Crystals of space group C2/m: volume per atom, Poisson's ratio, transverse speed of sound and bulk modulus

The table lists the volume per atom, Poisson's ratio, transverse speed of sound and bulk modulus of 10 crystals of space group C2/m, calculated with MACE-MPA-0 in MACE.

| crystal | volume per atom (Å³) | Poisson's ratio | transverse speed of sound (km/s) | bulk modulus (GPa) |
|---|---|---|---|---|
| MnPbTe2 | 29.76 | 0.31 | 1.619 | 44.7 |
| NaZr2BiO6 | 17.80 | 0.26 | 2.534 | 54.6 |
| La2YCu3O6 | 17.51 | 0.35 | 2.549 | 104.3 |
| Ta2Mo3 | 16.69 | 0.35 | 2.745 | 290.2 |
| TaW6 | 16.33 | 0.33 | 2.734 | 354.1 |
| V2CoNiSi8 | 14.03 | 0.27 | 3.693 | 111.6 |
| ZrNb5C6 | 11.67 | 0.27 | 4.894 | 319.9 |
| Ta2Nb3C5 | 11.34 | 0.27 | 4.361 | 353.9 |
| HfNb5N6 | 11.21 | 0.35 | 3.274 | 287.9 |
| CoNiMo6B6 | 10.28 | 0.29 | 4.492 | 362.6 |

In general, a higher bulk modulus goes with a smaller volume per atom in this table, although the relation does not hold for every pair. Against this tendency, the volume per atom of TaW6 (16.33 Å³) is larger than that of HfNb5N6 (11.21 Å³), even though the bulk modulus of TaW6 (354.1 GPa) is higher than that of HfNb5N6 (287.9 GPa). A mean bulk modulus of 332.7 GPa is obtained for the 3 crystals that contain tantalum, compared with 183.7 GPa for the others. At the upper end of the range of bulk modulus lies CoNiMo6B6 with 362.6 GPa. At the lower end lies MnPbTe2 with 44.7 GPa.